## Computed ionisation energy and mean nearest-neighbour distance for films with (010) faces that contain oxygen

We calculated the ionisation energy and mean nearest-neighbour distance of 11 films with (010) faces that contain oxygen with PBE in GPAW 26.7.0. The results are collected in the table.

| crystal | crystal structure | film | ionisation energy (eV) | mean nearest-neighbour distance (Å) |
|---|---|---|---|---|
| TiO2(010) | Pnma | 3.8 Å | 7.8 | 1.82 |
| TiSiO4(010) | Cmmm | 12.7 Å | 7.6 | 1.82 |
| ZrHfO4(010) | Pc | 10.6 Å | 7.0 | 2.02 |
| ZrHf3O8(010) | Cmmm | 10.4 Å | 6.9 | 2.04 |
| Ge2N2O(010) | Cmc2_1 | 11.7 Å | 6.6 | 1.80 |
| Ag2O3(010) | Fdd2 | 6.5 Å | 6.6 | 1.98 |
| ZrHfSeO3(010) | – | 10 Å, Se at the surface | 6.4 | 2.22 |
| Zn2CdO3(010) | Imm2 | 15.3 Å | 6.1 | 2.00 |
| VGeO4(010) | Cmmm | 6.4 Å | 5.3 | 1.83 |
| AlInCu2O4(010) | C2/m | 7.7 Å | 4.6 | 1.89 |
| ZrO2(010) | P2_1/c | 5.2 Å | 3.8 | 1.97 |

The mean nearest-neighbour distance ranges from 1.80 Å for Ge2N2O(010) to 2.22 Å for ZrHfSeO3(010). A plot of the mean nearest-neighbour distance against the ionisation energy would show no clear trend for this set.